Using r2SCAN in VASP, we calculated the minimum direct gap, mean nearest-neighbour distance, surface energy and electron affinity of 9 films with (100) faces that contain bismuth, and the results are listed below.

| crystal | crystal structure | film | minimum direct gap (eV) | mean nearest-neighbour distance (Å) | surface energy (J/m²) | electron affinity (eV) |
|---|---|---|---|---|---|---|
| NbVBi2O8(100) | I-4m2 | 11.1 Å | 2.939 | 1.87 | 0.38 | 4.634 |
| NbSi2BiO8(100) | I-4m2 | 3.4 Å | 1.478 | 1.71 | 0.80 | 5.269 |
| La2BiN(100) | P4/nmm | 4.8 Å | 0.961 | 2.48 | 0.75 | 2.286 |
| Ca4Bi2O(100) | I4/mmm | 9.4 Å | 0.434 | 2.70 | 0.89 | 2.654 |
| Bi2O3(100) | P2_1/c | 10.8 Å | 3.042 | 2.16 | 0.52 | 1.833 |
| CdBiS2Br(100) | C2/m | 19.9 Å | 1.116 | 2.62 | 0.40 | 4.145 |
| KMgBi(100) | P4/nmm | 9.7 Å | 0.897 | 3.11 | 0.43 | 2.628 |
| BiPO4(100) | Cmcm | 10.5 Å | 3.791 | 1.67 | 0.51 | 3.947 |
| CuBiSeO(100) | P4/nmm | 3.9 Å | 0.714 | 2.22 | 0.44 | 3.305 |

- The largest minimum direct gap in the table belongs to BiPO4(100) (3.791 eV). The smallest minimum direct gap belongs to Ca4Bi2O(100) (0.434 eV).
- Crystals with a larger mean nearest-neighbour distance tend to have a smaller minimum direct gap, though there are exceptions.
- Exceptions exist. For Bi2O3(100), the mean nearest-neighbour distance is 2.16 Å and the minimum direct gap 3.042 eV, for NbSi2BiO8(100) they are 1.71 Å and 1.478 eV, so the mean nearest-neighbour distance of Bi2O3(100) is larger while its minimum direct gap is larger.